The table lists the lattice parameter a and density of 11 crystals with the cubic perovskite structure, as calculated with PET-OMat-S in UPET. Unlike the other values, the mean atomic mass follows from the chemical formula.

```
crystal  mean atomic mass (u)  a (Å)  density (g/cm³)
CaSiO3                     23   3.61             4.11
TiVO3                      29   3.86             4.25
LaFeO3                     49   3.95             6.53
TiBiO3                     61   3.96             8.12
TiPbS3                     70   4.77             5.36
RuBiO3                     72   3.98             9.46
CsPbF3                     79   4.90             5.60
RbPbCl3                    80   5.71             3.56
CsPbCl3                    89   5.73             3.93
CsPbBr3                   116   6.01             4.44
CsPbI3                    144   6.40             4.58
```

Among the crystals listed, CsPbI3 has the largest lattice parameter a, at 6.40 Å, and CaSiO3 the smallest, at 3.61 Å. Crystals with a larger lattice parameter a tend to have a higher mean atomic mass as well.

Against this trend, the mean atomic mass of TiPbS3 (70 u) is lower than that of RuBiO3 (72 u), even though the lattice parameter a of TiPbS3 (4.77 Å) is larger than that of RuBiO3 (3.98 Å). When one element is replaced by its heavier group homologues, as in CsPbF3 4.90 Å, CsPbCl3 5.73 Å, CsPbBr3 6.01 Å, CsPbI3 6.40 Å, the lattice parameter a is found to increase at each step. For the 6 crystals that contain lead, the lattice parameter a averages 5.59 Å, whereas the remaining crystals average 3.87 Å.